## Calculated formation energy and mean nearest-neighbour distance of crystals that contain oxygen

For 20 crystals that contain oxygen, we collect here the formation energy and mean nearest-neighbour distance as obtained from r2SCAN calculations carried out in VASP 6.6.1.

```
crystal	formation energy (eV/atom)	mean nearest-neighbour distance (Å)
SrPbO3 (Imma)	-1.95	2.24
HfTiPb2O6 (R3m)	-2.71	2.06
LaCuPO (R-3m)	-1.93	2.34
In2O3 (Ia-3)	-1.88	2.14
Mg2Sb2O7 (C2/m)	-2.04	1.91
ZnCdSiO4 (Imma)	-2.03	1.81
BaCaSnO4 (Cmc2_1)	-2.61	2.17
Cs2BaV4O12 (P4/mmm)	-2.72	1.91
ScBiO3 (cubic perovskite)	-2.23	2.19
BiVO4 (I4_1/a)	-2.15	1.85
CaSnO3 (P4mm)	-2.41	2.11
VCdO3 (I4/mcm)	-2.08	2.00
Y2ScGaO6 (R3)	-3.36	2.08
CuBO2 (P2_1/c)	-1.69	1.49
Zr3HfO8 (P4/mmm)	-3.77	2.20
Pd2PbO3 (Cmmm)	-0.60	2.14
Zn2HgO3 (P3m1)	-1.13	1.99
Mg4ZrSnO8 (F-43m)	-2.91	2.01
Zr6TiGeO16 (C2)	-3.50	1.96
Ca2WTeO8 (I-4)	-2.42	1.92
```

The largest mean nearest-neighbour distance in the table belongs to LaCuPO (2.34 Å), and the smallest to CuBO2 (1.49 Å). Knowing the mean nearest-neighbour distance of a crystal in this set says little about its formation energy. With mean nearest-neighbour distances of 2.17 Å and 2.14 Å, BaCaSnO4 and Pd2PbO3 are almost alike in this respect, but their formation energies, -2.61 eV/atom and -0.60 eV/atom, are clearly apart.